Here are the formation energy and effective electron mass of 9 crystals of four elements, as obtained from PBEsol calculations with SIESTA. Unlike the other columns, the mean atomic mass comes from the formula, not from the calculations.

\begin{tabular}{lrrr}
\hline
crystal & formation energy (eV/atom) & mean atomic mass (u) & electron mass (mₑ) \\
\hline
MgMoH2O5 (P-1) & -1.96 & 22 & 3.193 \\
KNaI2O8 (R-3m) & -0.48 & 37 & 0.596 \\
Sc2AlInN4 (Cm) & -1.46 & 36 & 0.519 \\
YScGaN3 (Cm) & -1.50 & 41 & 0.502 \\
MgZnSi2O6 (Cm) & -2.62 & 24 & 0.383 \\
Y2Sc2InN5 (P1) & -1.73 & 45 & 0.338 \\
Mg2SiSnN4 (Ama2) & -0.89 & 31 & 0.209 \\
ZnAl4CdSe8 (C2) & -0.79 & 66 & 0.177 \\
Al3Ga2Sb4As (Imm2) & -0.17 & 78 & 0.050 \\
\hline
\end{tabular}

Of all entries, MgMoH2O5 has the largest effective electron mass (3.193 mₑ), while the effective electron mass of Al3Ga2Sb4As is smallest (0.050 mₑ). There is a tendency for the mean atomic mass to be lower where the effective electron mass is larger. KNaI2O8 has a larger effective electron mass than MgZnSi2O6 (0.596 mₑ vs. 0.383 mₑ), yet the mean atomic mass of KNaI2O8 is higher: 37 u vs. 24 u. The mean effective electron mass is 1.391 mₑ among the 3 crystals that contain oxygen and 0.299 mₑ among the others. Keep in mind that these calculations say nothing about whether each crystal can be made. Some of them exist only on paper.